## Calculated maximum shift of a host atom and maximum gap near the Fermi level for point defects in crystals that contain germanium

This table holds calculated maximum shift of a host atom and maximum gap near the Fermi level for 10 point defects in crystals that contain germanium. The calculations used r2SCAN+rVV10 and were run in VASP.

```
crystal	crystal structure	defect	max. shift of a host atom (Å)	max. gap near the Fermi level (eV)
GeO	P4/nmm	O vacancy, cell of 31 atoms	0.07	0.445
GeC	P6_3/mmc	H interstitial, cell of 37 atoms	0.21	0.473
Ge2Bi2Te5	P-3m1	Te vacancy (next to 6 Ge), cell of 35 atoms	0.16	0.343
ScGe2SbTe5	P3m1	Te vacancy (next to 3 Sb), cell of 35 atoms	0.13	0.216
GeBi2Se4	R3m	Ge interstitial, cell of 29 atoms	0.46	0.369
GeBi2Te4	R3m	Ge-on-Bi antisite (site 2 of 2), cell of 28 atoms	0.26	0.574
GeBiSbTe4	R3m	Te vacancy (next to 3 Ge and 3 Sb), cell of 27 atoms	0.24	0.332
Ge2TeSe	R3m	Ge-on-Se antisite, cell of 28 atoms	0.12	0.401
GeBi3SbTe7	P3m1	Te interstitial, cell of 37 atoms	1.08	0.514
GeSb2Te4	R3m	Sb vacancy (site 1 of 2), cell of 27 atoms	0.26	0.309
```

The maximum gap near the Fermi level is largest for the Ge-on-Bi antisite in GeBi2Te4 (0.574 eV) and smallest for the Te vacancy in ScGe2SbTe5 (0.216 eV). The maximum shift of a host atom does not follow the maximum gap near the Fermi level in any clear way here.